The following table lists 11 fluorine-doped crystals together with their substitution energy, maximum gap near the Fermi level and distance to the site's neighbours, values that were obtained from PBEsol calculations carried out in Quantum ESPRESSO.

\begin{tabular}{lrrrrr}
\hline
crystal & crystal structure & defect & substitution energy (eV) & max. gap near the Fermi level (eV) & mean distance to neighbours (Å) \\
\hline
Li3ClO & Pm-3m & F-doped, cell of 40 atoms & 1.9 & 4.481 & 2.052 \\
BaSr2Hf3O9 & P4/mmm & F-doped, cell of 30 atoms & 1.5 & 3.776 & 2.237 \\
Ba2ZrTiO6 & P4mm & F-doped, cell of 40 atoms & -0.3 & 2.416 & 2.239 \\
ScZnGaO4 & R3m & F-doped, cell of 28 atoms & 0.6 & 2.115 & 2.267 \\
YClO & P4/nmm & F-doped, cell of 24 atoms & 2.0 & 4.384 & 2.364 \\
BaSrTi2O6 & I4mm & F-doped, cell of 30 atoms & -0.6 & 1.957 & 2.154 \\
AlInO3 & P6\_3/mmc & F-doped, cell of 30 atoms & 0.9 & 2.022 & 1.963 \\
ZnCdSiO4 & I2\_12\_12\_1 & F-doped, cell of 28 atoms & 0.6 & 1.869 & 1.669 \\
K3Ta2NbO9 & P4/mmm & F-doped, cell of 60 atoms & -0.7 & 1.710 & 2.175 \\
InCu7O4 & P2/m & F-doped, cell of 24 atoms & -0.2 & 0.297 & 2.439 \\
Na2PHO4 & P2\_1 & F-doped, cell of 32 atoms & 2.6 & 4.279 & 1.667 \\
\hline
\end{tabular}

Looking across the table, the maximum gap near the Fermi level is mostly larger where the substitution energy is higher, even if this does not hold for every pair of crystals. F-doped ZnCdSiO4 runs against this tendency: its substitution energy of 0.6 eV is higher than that of F-doped Ba2ZrTiO6 (-0.3 eV), yet its maximum gap near the Fermi level, 1.869 eV, is smaller than the 2.416 eV found for F-doped Ba2ZrTiO6. The largest maximum gap near the Fermi level in the table is found for F-doped Li3ClO, namely 4.481 eV, and the smallest for F-doped InCu7O4, namely 0.297 eV. Here the defects carry no charge, and their energies are defined with respect to atoms exchanged with the pure elements.